### Calculated mean nearest-neighbour distance and formation energy for crystals of three elements

We calculate the mean nearest-neighbour distance and formation energy of 16 crystals of three elements with r2SCAN, running VASP, and collect the results in this table. Unlike the other columns, the mean atomic mass follows from the formula rather than from the calculations.

```
crystal	structure	mean atomic mass (u)	mean nearest-neighbour distance (Å)	formation energy (eV/atom)
SiGeO4	P312	27	1.64	-2.3782
Na2CO3	P6_3/mmc	18	1.68	-1.8849
MgSb2O6	P-42_1m	40	1.93	-1.8845
TiMoN2	P-3m1	43	2.14	-1.1452
Co3PtSi8	Cmmm	50	2.30	-0.4294
Ru4Si3Sn	R3	76	2.44	-0.4127
Al5GaAs6	Pmm2	55	2.46	-0.6013
Al2NiRh	Heusler	54	2.54	-0.8794
CdHg3As8	C222	109	2.54	-0.0151
Hg6Se5S	R3	136	2.63	-0.2271
HfTi5Si6	Pmmm	49	2.63	-0.4990
Ga2InSb3	P3m1	103	2.69	-0.2151
ZrHfSi2	Pmmm	81	2.71	-0.5020
Cu3Ag3Sn2	R3m	94	2.72	0.1066
KCaI3	P4/mbm	92	3.23	-1.9024
CsK2Sb	Heusler	83	3.74	-0.5674
```

The table's largest mean nearest-neighbour distance belongs to CsK2Sb (3.74 Å), its smallest to SiGeO4 (1.64 Å). In most cases, a crystal whose mean atomic mass is higher also has a larger mean nearest-neighbour distance. The tendency does not hold for Hg6Se5S and CsK2Sb. Although Hg6Se5S has a higher mean atomic mass (136 u, against 83 u for CsK2Sb), its mean nearest-neighbour distance of 2.63 Å is smaller than the 3.74 Å of CsK2Sb.